# Computed volume per atom and density of crystals of space group P4mm

The table lists volume per atom and density for 9 crystals of space group P4mm, calculated at the PBE level with the unnamed plane-wave code. Mean atomic masses derive from the chemical formulas, not from the calculations.

| crystal | volume per atom (Å³) | mean atomic mass (u) | density (g/cm³) |
|---|---|---|---|
| Na3TlC | 28.6 | 57.1 | 3.3 |
| Al2As | 19.8 | 43.0 | 3.6 |
| Zn2BeO3 | 12.8 | 31.3 | 4.1 |
| Lu2SiBr2 | 43.1 | 107.6 | 4.1 |
| TiSn2Te3 | 36.3 | 111.3 | 5.1 |
| Ga2GeO2 | 15.8 | 48.8 | 5.1 |
| CaTiOs2Br2 | 25.2 | 104.7 | 6.9 |
| BiS | 22.9 | 120.5 | 8.7 |
| LiRu3Os | 16.8 | 100.1 | 9.9 |

The volume per atom is largest for Lu2SiBr2, at 43.1 Å³, and smallest for Zn2BeO3, at 12.8 Å³. Where the volume per atom is larger, the mean atomic mass is usually higher too. Na3TlC and BiS run against this trend. The volume per atom of Na3TlC is larger (28.6 Å³ against 22.9 Å³), but its mean atomic mass is lower (57.1 u against 120.5 u).